### Computed mean nearest-neighbour distance and surface energy for films that contain cadmium

This table covers 11 films that contain cadmium. The mean nearest-neighbour distance and surface energy shown for each were computed with SevenNet-0, and the runs were done in SevenNet 0.13.0.

```
crystal           crystal structure    film  mean nearest-neighbour distance (Å)  surface energy (J/m²)
BaCd2P2(10-11)                P-3m1  10.3 Å                                2.757                   0.32
ZnCd2HgO4(11-20)               P3m1   8.7 Å                                2.080                   0.43
CdHgSeS(11-20)                  R3m   6.5 Å                                2.557                   0.24
MgZnCdO3(11-20)                P3m1   4.7 Å                                1.949                   1.19
Cd4HgO5(001)                   I4/m   7.1 Å                                2.345                   0.49
CdTe(10-10)                wurtzite   4.0 Å                                2.796                   0.13
Zn2CdS3(110)                 Cmc2_1  11.7 Å                                2.361                   0.39
SrCd(110)                 CsCl type  14.0 Å                                3.437                   0.26
CdCo2Si(110)                 P4/mmm   3.9 Å                                2.496                   1.51
CdO(001)                  rock salt   4.8 Å                                2.373                   0.52
ZnCdO2(11-20)                   R3m  10.1 Å                                2.009                   0.58
```

As a rule, the mean nearest-neighbour distance is smaller where the surface energy is higher, with some exceptions. Compare CdCo2Si(110) and ZnCd2HgO4(11-20). The surface energy is higher for CdCo2Si(110) (1.51 J/m² against 0.43 J/m²), but the mean nearest-neighbour distance of CdCo2Si(110) is larger (2.496 Å against 2.080 Å), contrary to the trend. Of all the crystals listed, SrCd(110) has the largest mean nearest-neighbour distance (3.437 Å) and MgZnCdO3(11-20) the smallest (1.949 Å).